### Crystals that contain chromium: formation energy, net spin moment per atom and volume per atom

The table below gives the formation energy, net spin moment per atom and volume per atom of 10 crystals that contain chromium, calculated with PBE+U in VASP 6.6.1. One column is not a result of the calculations at all: the mean atomic mass is given by the formula.

```
crystal             formation energy (eV/atom)  net moment per atom (μB)  mean atomic mass (u)  volume per atom (Å³)
Ba3CrCdO6 (R-3c)                        -2.513                     0.000                 61.13                 16.15
Cr2FeBiO6 (R3)                          -1.958                     0.100                 46.48                 11.65
Sr3CrAlO6 (R-3c)                        -2.998                     0.000                 39.80                 13.26
Ba2CrSi2O8 (Pba2)                       -3.076                     0.154                 39.29                 14.94
Cr2SbO6 (P4_2/mnm)                      -2.082                     0.556                 35.75                 10.87
SrCr4O8 (R-3m)                          -2.356                     0.769                 32.58                 13.91
VCrFeO4 (Imma)                          -2.221                     0.143                 31.83                 11.28
Cr4GeO8 (C2/m)                          -2.077                     0.923                 31.43                 11.70
YMgCr3O8 (Cm)                           -2.588                     0.538                 30.55                 11.94
CrSeO5 (P4/n)                           -1.365                     0.286                 30.14                 11.56
```

VCrFeO4 and Cr4GeO8 have nearly the same mean atomic mass, 31.83 u and 31.43 u, but clearly different net spin moments per atom: 0.143 μB and 0.923 μB. A higher mean atomic mass usually goes with a smaller net spin moment per atom in this table. This is a tendency, and it has exceptions. SrCr4O8 and CrSeO5 run against this: SrCr4O8 has the higher mean atomic mass (32.58 u against 30.14 u), yet its net spin moment per atom is larger (0.769 μB against 0.286 μB). The same thing happens for Cr2SbO6 and VCrFeO4. Although Cr2SbO6 has the higher mean atomic mass of the two (35.75 u compared with 31.83 u), its net spin moment per atom (0.556 μB) is larger than that of VCrFeO4 (0.143 μB).